# Computed mean nearest-neighbour distance, density of states near the Fermi level and density for crystals that contain indium

The table lists mean nearest-neighbour distance, density of states near the Fermi level and density for 10 crystals that contain indium, calculated with LDA in GPAW 26.7.0. The mass column is derived from the formula alone. Expect slightly small volumes from LDA, and so slightly high densities.

| crystal | structure | mean nearest-neighbour distance (Å) | DOS within 0.2 eV of the Fermi level (states/eV per atom) | mean atomic mass (u) | density (g/cm³) |
|---|---|---|---|---|---|
| InAu3 | Pmmn | 2.8842 | 0.31 | 176.43 | 16.7 |
| InAu2Pd | P3m1 | 2.7420 | 0.35 | 153.79 | 14.9 |
| Lu3InN | Pm-3m | 2.4727 | 0.35 | 130.75 | 11.4 |
| Lu3InC | Pm-3m | 2.5235 | 0.15 | 130.35 | 10.7 |
| ZrHfIn | Ima2 | 2.8089 | 0.90 | 128.18 | 10.0 |
| In3NiPd | P3m1 | 2.6461 | 0.30 | 101.91 | 9.5 |
| In3Ni2 | P-3m1 | 2.5847 | 0.32 | 92.37 | 9.2 |
| InCuGe | half-Heusler | 2.6357 | 0.26 | 83.67 | 7.4 |
| InBSbN | R3m | 1.8689 | 0.12 | 65.35 | 6.6 |
| ZnAlIn | P4mm | 2.6485 | 0.35 | 69.06 | 6.0 |

Of all entries, InAu3 shows the highest density (16.7 g/cm³) and ZnAlIn the lowest (6.0 g/cm³). Density and mean atomic mass tend to rise together: where density is higher, mean atomic mass is usually higher.

Compare InBSbN and ZnAlIn: density is 6.6 g/cm³ and 6.0 g/cm³, mean atomic mass is 65.35 u and 69.06 u. So InBSbN has the higher density but the lower mean atomic mass. Why ZnAlIn is less dense than InBSbN even with heavier atoms: each atom of ZnAlIn has 19.033 Å³, each atom of InBSbN only 16.504 Å³. As density is mean atomic mass over volume per atom, that accounts for it.